**Table of defect formation energy and maximum atomic spin moment for point defects in crystals that contain tungsten**

The table lists defect formation energy and maximum atomic spin moment for 6 point defects in crystals that contain tungsten, calculated at the rVV10 level with the unnamed code.

| crystal | crystal structure | defect | defect formation energy (eV) | max. spin moment of an atom (μB) |
|---|---|---|---|---|
| W3MoTeSe7 | Cm | Mo-on-Se antisite (site 3 of 7), cell of 24 atoms | 4.73 | 1.340 |
| WMoSe3S | Pmn2_1 | Mo-on-S antisite, cell of 24 atoms | 5.34 | 1.371 |
| WMoSe2S2 | P3m1 | Mo-on-Se antisite (next to 3 Mo), −1.5% biaxial strain in the (0001) plane, cell of 24 atoms | 4.06 | 1.521 |
| VWTe2Se2 | P-6m2 | Se interstitial, cell of 25 atoms | 1.86 | 0.521 |
| WMo3Te8 | P-6m2 | Te vacancy (site 4 of 4), cell of 35 atoms | 1.91 | 0.539 |
| WMoSe4 | P-6m2 | Mo-on-Se antisite (next to 3 W), cell of 24 atoms | 4.72 | 1.333 |

As a rule, though not strictly, maximum atomic spin moments and defect formation energies rise together in this table. Compare the Mo-on-Se antisite in WMoSe2S2 with the Mo-on-Se antisite in W3MoTeSe7: the maximum atomic spin moment is 1.521 μB against 1.340 μB, while the defect formation energy is 4.06 eV against 4.73 eV, so the defect formation energy of the Mo-on-Se antisite in WMoSe2S2 is lower despite its larger maximum atomic spin moment.

Averaged over the 3 crystals that contain tellurium, the defect formation energy is 2.83 eV, compared with 4.71 eV for the rest. The Mo-on-S antisite in WMoSe3S has the highest defect formation energy in the table (5.34 eV), and the Se interstitial in VWTe2Se2 has the lowest defect formation energy (1.86 eV).

Only neutral defects are considered. The pure elements serve as the source and sink for added or removed atoms.